For each of 11 point defects in crystals that contain selenium, the defect formation energy, gap between filled and empty levels and maximum shift of a host atom were calculated using r2SCAN as implemented in the unnamed code, and the results are collected in the following table.

```json
[
  {"crystal": "InCuSe2", "crystal structure": "I-42d", "defect": "Cu interstitial, cell of 33 atoms", "defect formation energy (eV)": 1.95, "gap between filled and empty levels (eV)": 0.00, "max. shift of a host atom (Å)": 0.234},
  {"crystal": "GaCuSiSe4", "crystal structure": "I-4", "defect": "Li interstitial, cell of 36 atoms", "defect formation energy (eV)": -0.16, "gap between filled and empty levels (eV)": 0.00, "max. shift of a host atom (Å)": 0.163},
  {"crystal": "Zn3Ga2Se6", "crystal structure": "R3", "defect": "Zn vacancy, cell of 43 atoms", "defect formation energy (eV)": 2.98, "gap between filled and empty levels (eV)": 0.98, "max. shift of a host atom (Å)": 1.039},
  {"crystal": "Pb4TeSe3", "crystal structure": "Cmmm", "defect": "Pb interstitial, cell of 33 atoms", "defect formation energy (eV)": 2.40, "gap between filled and empty levels (eV)": 0.00, "max. shift of a host atom (Å)": 1.393},
  {"crystal": "MgZn6Te2Se5", "crystal structure": "R3m", "defect": "Se vacancy (site 1 of 5), cell of 41 atoms", "defect formation energy (eV)": 3.94, "gap between filled and empty levels (eV)": 0.81, "max. shift of a host atom (Å)": 0.898},
  {"crystal": "Al4CdP4Se", "crystal structure": "R3m", "defect": "Al interstitial, cell of 41 atoms", "defect formation energy (eV)": 3.72, "gap between filled and empty levels (eV)": 0.00, "max. shift of a host atom (Å)": 0.278},
  {"crystal": "Mg2Zn3TeSe4", "crystal structure": "R3m", "defect": "Te-on-Se antisite (site 4 of 4), cell of 40 atoms", "defect formation energy (eV)": 1.05, "gap between filled and empty levels (eV)": 1.20, "max. shift of a host atom (Å)": 0.150},
  {"crystal": "MgZnSe2", "crystal structure": "R-3m", "defect": "Se interstitial, cell of 29 atoms", "defect formation energy (eV)": 1.83, "gap between filled and empty levels (eV)": 1.60, "max. shift of a host atom (Å)": 1.079},
  {"crystal": "ZnCd3Te2Se2", "crystal structure": "P3m1", "defect": "Te-on-Se antisite (next to 3 Cd and 1 Zn), cell of 32 atoms", "defect formation energy (eV)": 0.54, "gap between filled and empty levels (eV)": 0.58, "max. shift of a host atom (Å)": 0.130},
  {"crystal": "Zn3Hg2Se5", "crystal structure": "R3m", "defect": "Se-on-Hg antisite (site 2 of 2), cell of 30 atoms", "defect formation energy (eV)": 1.52, "gap between filled and empty levels (eV)": 0.88, "max. shift of a host atom (Å)": 1.303},
  {"crystal": "Pb7TeSeS5", "crystal structure": "R3m", "defect": "Cu interstitial, cell of 43 atoms", "defect formation energy (eV)": 1.27, "gap between filled and empty levels (eV)": 0.00, "max. shift of a host atom (Å)": 0.248}
]
```

Of the crystals listed, 6 contain zinc. Their gap between filled and empty levels averages 1.01 eV, whereas the remaining crystals average 0.00 eV. The data do not reveal any clear connection between the gap between filled and empty levels and the maximum shift of a host atom. The defects considered are neutral. Defect energies are given with respect to the pure elements as the reservoirs for added or removed atoms.